# Table of volume per atom, density and formation energy for crystals that contain antimony

For 10 crystals that contain antimony I calculated the volume per atom, density and formation energy with PBEsol in SIESTA. The results are in the table that follows. The mean atomic mass in the table is not a calculated result. It follows directly from the chemical formula.

```
crystal	mean atomic mass (u)	volume per atom (Å³)	density (g/cm³)	formation energy (eV/atom)
NiSb (zinc blende)	90.2	22.7	6.6	0.419
BaSb2 (Cmmm)	127.0	35.7	5.9	-0.703
TaSbO5 (I4mm)	54.7	18.7	4.8	-1.788
AuSbS2 (R3m)	95.7	21.8	7.3	-0.010
Ga4Sb3N (P-43m)	82.3	23.8	5.8	0.000
Sr5SbP2O12 (P2/m)	40.7	12.4	5.4	-2.523
Ga4BiSb3 (Cm)	106.6	29.9	5.9	-0.067
GeSb2Te4 (R-3m)	118.1	29.5	6.6	-0.012
MgGeSbAs (I2_12_12_1)	73.4	28.3	4.3	-0.106
Al3GaSb2As2 (P3m1)	68.0	26.3	4.3	-0.214
```

Sorting the table by density puts most crystals in a similar order by mean atomic mass, so a higher density usually means a higher mean atomic mass. One exception is AuSbS2: its density is higher than that of BaSb2 (7.3 g/cm³ against 5.9 g/cm³), yet its mean atomic mass is lower (95.7 u against 127.0 u).

Although the atoms of BaSb2 are heavier, it is less dense than AuSbS2 because they take up more room, 35.7 Å³ per atom against 21.8 Å³. Sr5SbP2O12 and MgGeSbAs do not follow the tendency either. With 5.4 g/cm³ against 4.3 g/cm³, Sr5SbP2O12 has the higher density, but its mean atomic mass is lower, at 40.7 u compared with 73.4 u for MgGeSbAs. The atoms of MgGeSbAs are heavier than those of Sr5SbP2O12, yet MgGeSbAs is less dense. Each atom takes up more room (28.3 Å³ against 12.4 Å³), and that explains it.

Whether all of these crystals can actually be made is not something these calculations show. Some of them exist only on paper.